## Table of formation energy, mean nearest-neighbour distance and density for crystals that contain tantalum

We calculate the formation energy, mean nearest-neighbour distance and density of 10 crystals that contain tantalum with MACE-MPA-0 in MACE, and the table below gives the results.

```
crystal               formation energy (eV/atom)  mean nearest-neighbour distance (Å)  density (g/cm³)
TiTaSn2O6 (P4/mmm)                       -2.2586                               2.1449            7.099
ZrTaN2 (P4/mmm)                          -1.3146                               2.2590           10.777
Ta2NbN3 (P-62m)                          -1.0189                               2.0766           12.267
TiTaC2 (P2/m)                            -0.8262                               2.1830            9.835
Ta4AsP3 (Cm)                             -0.7788                               2.5212           11.586
SrLi2Ta2Te7 (I4/mmm)                     -0.5063                               2.8392            6.632
TaGaP (P-62m)                            -0.3145                               2.6043            9.850
Ti3Ta2WSi2 (Pm)                          -0.2085                               2.6139            9.771
Ta3Te2 (Aem2)                            -0.1974                               2.7821            9.871
Ta2Si (CdI2 type)                         0.0010                               2.5233           12.763
```

The formation energy ranges from -2.2586 eV/atom for TiTaSn2O6 to 0.0010 eV/atom for Ta2Si. Crystals with a higher formation energy mostly have a larger mean nearest-neighbour distance as well. The tendency does not hold for Ta2Si and SrLi2Ta2Te7. Although Ta2Si has the higher formation energy of the two, 0.0010 eV/atom against -0.5063 eV/atom, its mean nearest-neighbour distance of 2.5233 Å is smaller than the 2.8392 Å of SrLi2Ta2Te7.